## Point defects in crystals that contain oxygen and their density of states near the Fermi level and maximum atomic spin moment

The calculations cover 13 point defects in crystals that contain oxygen. They were run with r2SCAN in the unnamed code. The table collects the resulting density of states near the Fermi level and maximum atomic spin moment. Structure relaxation was done separately, with PBEsol.

| crystal | crystal structure | defect | DOS within 0.4 eV of the Fermi level (states/eV per atom) | max. spin moment of an atom (μB) |
|---|---|---|---|---|
| MnInO3 | P6_3/mmc | Mn vacancy, cell of 29 atoms | 0.078 | 3.1 |
| Ba2MnFeO6 | P4/mmm | 16.7% F | 0.118 | 3.4 |
| Nb2VWO8 | Cmm2 | Nb vacancy (site 2 of 2), cell of 23 atoms | 0.130 | 1.2 |
| Sr3ZrTiRuO9 | P3m1 | 16.7% La | 0.180 | 0.9 |
| Ba2NbFeO6 | P4/mmm | O vacancy (next to 2 Nb), cell of 29 atoms | 0.203 | 3.5 |
| Sr2NbRuO6 | I4/m | O vacancy (4-fold site), cell of 29 atoms | 0.230 | 1.0 |
| Sr2ZrRuO6 | I4/m | O vacancy (4-fold site), cell of 29 atoms | 0.230 | 1.3 |
| CaIrO3 | Cmcm | Ta-doped, cell of 30 atoms | 0.259 | 0.4 |
| BaRuO3 | cubic perovskite | Pb-doped, cell of 35 atoms | 0.299 | 1.1 |
| NbVIr2O8 | Pmmm | Cl-doped, cell of 24 atoms | 0.384 | 0.9 |
| VClO | – | V vacancy, sheet, cell of 23 atoms | 0.412 | 1.3 |
| V2O3 | R-3c | O vacancy, cell of 39 atoms | 0.534 | 1.5 |
| CoO | R-3m | Ga-doped, cell of 28 atoms | 0.555 | 2.5 |

The maximum atomic spin moment and the density of states near the Fermi level show no clear relation in this table. The range of the density of states near the Fermi level runs from 0.078 states/eV per atom for the Mn vacancy in MnInO3 to 0.555 states/eV per atom for Ga-doped CoO.